Each row of the table is one of 8 crystals of space group I4/mcm that contain tin. The density and mean nearest-neighbour distance are given for each. The calculations used PBEsol and were run in VASP 6.6.1.

| crystal | density (g/cm³) | mean nearest-neighbour distance (Å) |
|---|---|---|
| Th2Sn | 10.75 | 3.21 |
| TiSn2 | 7.30 | 2.84 |
| CuSn2 | 8.19 | 2.82 |
| Au2Sn | 13.62 | 2.79 |
| SnS2 | 4.67 | 2.38 |
| BaSnO3 | 7.14 | 2.24 |
| SrSnO3 | 6.37 | 2.16 |
| CaSnO3 | 5.46 | 2.13 |

Start with the extremes. Th2Sn has the largest mean nearest-neighbour distance in the table, at 3.21 Å. CaSnO3 has the smallest, at 2.13 Å. Now compare mean nearest-neighbour distance and density. Crystals with a larger mean nearest-neighbour distance mostly have a higher density as well. This is a tendency, not a strict rule. The trend does not hold for every pair. Compare TiSn2 with Au2Sn. The mean nearest-neighbour distance of TiSn2 is 2.84 Å, that of Au2Sn is 2.79 Å. But the density of TiSn2 is lower, at 7.30 g/cm³ against 13.62 g/cm³. In the series CaSnO3 2.13 Å, SrSnO3 2.16 Å, BaSnO3 2.24 Å, one element moves down its group. With each step the mean nearest-neighbour distance gets larger.